Below you will find 8 crystals that contain zinc, together with their minimum direct gaps. These numbers were calculated using FLEUR and PBE. A separate method, PBEsol, was used to relax the crystal structures before these calculations were run. The mean atomic mass in the table is not a result of the calculations. It follows directly from the chemical formula.

```
crystal     structure  mean atomic mass (u)  minimum direct gap (eV)
MgZnHg2Te4       Pmm2                125.16                    0.308
ZnCdTeSe          R3m                 96.09                    0.759
ZnSnPbCl6        P312                 67.11                    1.617
ZnAl2Se4          I-4                 62.18                    2.313
ZnSnO2         P2_1/m                 54.02                    1.491
MgZnO2         P4/mmm                 30.42                    2.929
ZnAl4CdO8       F-43m                 29.55                    3.289
ZnSiO3           C2/m                 28.29                    2.944
```

- There is a tendency here: the larger the minimum direct gap, the lower the mean atomic mass. It does not hold for every pair.
- Not every pair follows this. The mean atomic mass of ZnSnPbCl6 (67.11 u) is higher than that of ZnSnO2 (54.02 u), even though ZnSnPbCl6 has a larger minimum direct gap, 1.617 eV against 1.491 eV.
- The minimum direct gap ranges from 0.308 eV for MgZnHg2Te4 up to 3.289 eV for ZnAl4CdO8.